Crystals of three elements compared by volume per atom and density

This table covers 19 crystals of three elements. Their volume per atom and density were calculated in MACE at the MACE-MPA-0+D3(BJ) level. No calculation is needed for the mean atomic mass, which the formula fixes.

| crystal | structure | volume per atom (Å³) | density (g/cm³) | mean atomic mass (u) |
|---|---|---|---|---|
| HfSeS | Cm | 22.663 | 7.07 | 96.5 |
| Cd2AsBr | P3m1 | 31.212 | 5.05 | 94.9 |
| NiIBr | R3m | 25.789 | 5.70 | 88.5 |
| In2AsP | I-42d | 27.176 | 5.13 | 83.9 |
| SnSeS | P6_3mc | 23.867 | 5.33 | 76.6 |
| LuTaO4 | Imm2 | 12.879 | 9.02 | 70.0 |
| Ru2Bi2O7 | Fd-3m | 12.645 | 8.74 | 66.6 |
| Mo2SeS3 | P2_1/m | 18.346 | 5.54 | 61.2 |
| AgGaS2 | I-42d | 21.290 | 4.71 | 60.4 |
| AlIn2P3 | Cc | 23.851 | 4.06 | 58.3 |
| LuNbO4 | P2/c | 11.808 | 7.78 | 55.3 |
| NaTaO3 | cubic perovskite | 12.460 | 6.72 | 50.4 |
| SrZr3O6 | R32 | 13.271 | 5.72 | 45.7 |
| LiInO2 | R-3m | 10.908 | 5.85 | 38.4 |
| HfSi3O8 | R3m | 19.884 | 2.72 | 32.6 |
| Mg2Ge3O8 | C2/m | 10.498 | 4.80 | 30.3 |
| MgV2O6 | Amm2 | 15.348 | 2.67 | 24.7 |
| ScAl3O6 | R-3 | 10.153 | 3.63 | 22.2 |
| Li2SO4 | Fddd | 10.043 | 2.60 | 15.7 |

Crystals with a higher mean atomic mass tend to have a larger volume per atom as well. Ru2Bi2O7 runs against this trend: its mean atomic mass is higher than that of HfSi3O8 (66.6 u against 32.6 u), yet its volume per atom, at 12.645 Å³, is smaller than the 19.884 Å³ of HfSi3O8. Mean volume per atom: 12.718 Å³ for the 11 crystals that contain oxygen, 24.274 Å³ for the others.